The table below lists the Fermi velocity and density of states near the Fermi level of 12 crystals that contain molybdenum, all calculated with RPBE in SIESTA 5.4.2. The geometries used here come from an earlier relaxation with PBEsol.

| crystal | structure | mean Fermi velocity (×10⁵ m/s) | DOS within 0.2 eV of the Fermi level (states/eV per atom) |
|---|---|---|---|
| TiMoC2 | P-6m2 | 5.7 | 0.40 |
| NaMoO2 | R-3m | 6.4 | 0.27 |
| NbMo2 | Fmmm | 8.1 | 0.52 |
| ZrMoN2 | P-6m2 | 2.6 | 0.53 |
| TiMoC | P3m1 | 2.1 | 0.62 |
| MoN | NiAs type | 7.0 | 0.47 |
| TaMoCO | P3m1 | 3.8 | 0.52 |
| TaW2Mo | F-43m | 7.9 | 0.41 |
| CoMoSi | half-Heusler | 1.8 | 1.50 |
| TiMoN | P3m1 | 4.9 | 0.40 |
| Mo2N | R-3m | 4.1 | 0.56 |
| TaMoCS | P3m1 | 5.2 | 0.43 |

As a rough rule in this table, the density of states near the Fermi level is lower for crystals whose Fermi velocity is higher, although not every pair follows it. The trend breaks for NbMo2 relative to TiMoN, where a higher Fermi velocity (8.1 ×10⁵ m/s rather than 4.9 ×10⁵ m/s) comes with a density of states near the Fermi level that is higher, namely 0.52 states/eV per atom rather than 0.40 states/eV per atom. CoMoSi has the highest density of states near the Fermi level in the table at 1.50 states/eV per atom, while NaMoO2 has the lowest at 0.27 states/eV per atom.